Computed distance to the site's neighbours and change in volume per atom for a set of cadmium-doped crystals

For 11 cadmium-doped crystals, the distance to the site's neighbours and change in volume per atom were calculated with PET-OMat-S+D3(BJ) using UPET, and the results are given below.

| crystal | crystal structure | defect | mean distance to neighbours (Å) | change in volume (%) |
|---|---|---|---|---|
| Ga3InTeSe3 | P3m1 | Cd-doped, cell of 32 atoms | 2.7625 | -0.8 |
| GaInSbP | Pm | Cd-doped, cell of 32 atoms | 2.6852 | -0.6 |
| CaF2 | fluorite | Cd-doped, cell of 48 atoms | 2.3709 | -0.1 |
| Ga4Se3S | P3m1 | Cd-doped, cell of 32 atoms | 2.5936 | 0.5 |
| AlSb | Pa-3 | Cd-doped, cell of 32 atoms | 2.8034 | 0.7 |
| Ga2SeS | P3m1 | Cd-doped, cell of 32 atoms | 2.5373 | 0.7 |
| GaIn3Se4 | Cm | Cd-doped, +1% biaxial strain in the (10-10) plane, cell of 32 atoms | 2.6963 | 0.7 |
| ScN | zinc blende | Cd-doped, cell of 32 atoms | 2.2792 | 0.9 |
| ScAlSe3 | P3m1 | Cd-doped, cell of 35 atoms | 2.6277 | 1.5 |
| Zn4Te2SeS | P3m1 | Cd-doped, cell of 32 atoms | 2.6643 | 1.5 |
| CaLi6Cl8 | Fm-3m | Cd-doped, cell of 30 atoms | 2.7971 | 4.8 |

When the crystals are ordered by change in volume per atom, the values of the distance to the site's neighbours show no clear trend. At the upper end of the range of distance to the site's neighbours lies Cd-doped AlSb with 2.8034 Å. At the lower end lies Cd-doped ScN with 2.2792 Å.